Computed band gap and density for crystals that contain arsenic

The table below lists the band gap and density of 18 crystals that contain arsenic, all calculated with r2SCAN in the unnamed plane-wave code.

| crystal | band gap (eV) | density (g/cm³) |
|---|---|---|
| Ga4As3P (Pm) | 1.2 | 5.0 |
| Ga4As3P (I-42m) | 1.3 | 5.0 |
| B3AsN2 (I-4m2) | 1.2 | 4.6 |
| B4As3N (I-42m) | 1.5 | 5.1 |
| Ga3BAs4 (I-42m) | 1.2 | 5.4 |
| BAs (P-6m2) | 0.8 | 3.6 |
| As2Te (R-3m) | 0.0 | 6.4 |
| B3As2N (I-4m2) | 0.4 | 5.0 |
| Ga3AlAs4 (P-43m) | 1.3 | 4.9 |
| B2As3 (P-3m1) | 0.0 | 5.4 |
| GaAl3As4 (Pmm2) | 1.8 | 4.1 |
| SrPtAs (P6_3/mmc) | 0.0 | 8.3 |
| InAs (Fd-3m) | 0.0 | 7.0 |
| InAs (I-4m2) | 0.0 | 5.5 |
| Ga4SbAs3 (I-42m) | 0.6 | 5.4 |
| GaAlAs2 (P-4m2) | 1.5 | 4.5 |
| Ga3BAs4 (P-43m) | 0.8 | 5.3 |
| GaInAs2 (P-4m2) | 0.3 | 5.4 |

The density ranges from 3.6 g/cm³ for BAs to 8.3 g/cm³ for SrPtAs. On the whole, the density is lower where the band gap is larger. B4As3N and BAs go against this trend. B4As3N has the larger band gap of the two (1.5 eV against 0.8 eV), yet its density, 5.1 g/cm³, is higher than that of BAs, 3.6 g/cm³. If we separate the 3 crystals that contain aluminium from the others, their mean density is 4.5 g/cm³ against 5.5 g/cm³.